# Net spin moments per atom, crystals that contain sulfur

Net spin moments per atom were calculated for 13 crystals that contain sulfur with r2SCAN in the unnamed plane-wave code and are collected below. Geometry from a prior relaxation with PBE. Mean atomic mass is not a calculated result. It follows from the formula.

| crystal | mean atomic mass (u) | net moment per atom (μB) |
|---|---|---|
| Cr2SO9 (Cmmm) | 23.34 | 0.004 |
| LiMn4CuS8 (F-43m) | 39.05 | 0.993 |
| MnS2 (Fd-3m) | 39.69 | 0.999 |
| CaMnS2 (I4_1/amd) | 39.78 | 0.000 |
| CaNi4S8 (R-3m) | 40.87 | 0.147 |
| FeNi4S8 (R-3m) | 42.08 | 0.440 |
| NiCu2S3 (P-6m2) | 46.99 | 0.178 |
| VSnS4 (Imma) | 49.65 | 0.191 |
| GaMo4S8 (F-43m) | 54.62 | 0.075 |
| BaVS3 (P6_3/mmc) | 56.89 | 0.197 |
| NaNdS2 (R-3m) | 57.84 | 0.750 |
| ReSnS4 (Imma) | 72.19 | 0.153 |
| SrEuS2 (P4/mmm) | 75.93 | 1.750 |

In this set, mean atomic mass does not follow net spin moment per atom in any clear way. Of all entries, SrEuS2 has the largest net spin moment per atom and CaMnS2 the smallest (1.750 μB and 0.000 μB).